## Crystals of three elements compared by density and mean nearest-neighbour distance

UPET calculations with PET-OMat-S gave the density and mean nearest-neighbour distance of the 11 crystals of three elements in the table. The mean atomic mass follows directly from each formula and is not an output of the calculations.

| crystal | density (g/cm³) | mean atomic mass (u) | mean nearest-neighbour distance (Å) |
|---|---|---|---|
| TiAlSi (Fdd2) | 3.7 | 34 | 2.626 |
| Cu2SO (R-3m) | 6.2 | 44 | 2.229 |
| LaCrO3 (cubic perovskite) | 6.6 | 48 | 2.124 |
| Nb3CrS6 (P6_322) | 5.0 | 52 | 2.413 |
| Ta3SbS10 (P4mm) | 3.0 | 70 | 2.334 |
| RbMnBr3 (P6_3/mmc) | 3.8 | 76 | 2.922 |
| Zn5HgSe6 (Pm) | 5.6 | 83 | 2.498 |
| Zn2CdSb2 (P-3m1) | 6.5 | 97 | 2.840 |
| Hg3TeS2 (I-4m2) | 7.3 | 132 | 2.662 |
| Cd2AgAu (Heusler) | 11.3 | 132 | 2.936 |
| Pb2SbBr (P3m1) | 6.5 | 154 | 3.118 |

The mean nearest-neighbour distance is largest for Pb2SbBr (3.118 Å) and smallest for LaCrO3 (2.124 Å). On the whole, the mean atomic mass is higher for crystals whose mean nearest-neighbour distance is larger.

The tendency fails for TiAlSi compared with Ta3SbS10. Its mean nearest-neighbour distance is larger (2.626 Å against 2.334 Å), but its mean atomic mass is lower (34 u against 70 u). Although RbMnBr3 and Cd2AgAu almost match in mean nearest-neighbour distance, at 2.922 Å and 2.936 Å, their mean atomic masses differ clearly, at 76 u and 132 u.